This table brings together 14 crystals that contain lithium and their densities of states near the Fermi level. The numbers come from PBE calculations run in GPAW. Keep in mind that the mean atomic mass column is taken from the formula, not from the calculations.

\begin{tabular}{lrr}
\hline
crystal & mean atomic mass (u) & DOS within 0.2 eV of the Fermi level (states/eV per atom) \\
\hline
LiC6 (P6/mmm) & 11.29 & 0.169 \\
Li5InP (P4/mmm) & 25.78 & 0.445 \\
Li2Al3Ga (Pmmm) & 27.42 & 0.368 \\
Li2Ga (P6\_3/mmc) & 27.87 & 0.344 \\
LiCo3C (Pm-3m) & 39.15 & 0.960 \\
Li2NiAs2 (Cmcm) & 44.48 & 0.257 \\
Li3AuCl4 (I4/mmm) & 44.95 & 0.086 \\
LiAg (NiAs type) & 57.41 & 0.318 \\
LiLaSnP2 (Pmmm) & 65.30 & 0.303 \\
Li3AuBr4 (I4/mmm) & 67.18 & 0.087 \\
Li4CuAgBi2 (R3m) & 77.14 & 0.058 \\
LiPd3 (Cu3Au type) & 81.55 & 0.985 \\
Li4GaAu2Pb (R3m) & 87.33 & 0.290 \\
Li2TaTe2 (P-4m2) & 90.01 & 0.804 \\
\hline
\end{tabular}

No crystal here goes above the density of states near the Fermi level of LiPd3, which is 0.985 states/eV per atom, or below that of Li4CuAgBi2, which is 0.058 states/eV per atom. Sorting by density of states near the Fermi level leaves the mean atomic mass scattered without a clear pattern. The mean density of states near the Fermi level is 0.154 states/eV per atom among the 3 crystals that contain gold, compared with 0.456 states/eV per atom among the rest.

Calculations of this kind do not tell us whether all of these crystals can actually be made. Some of them exist only on paper.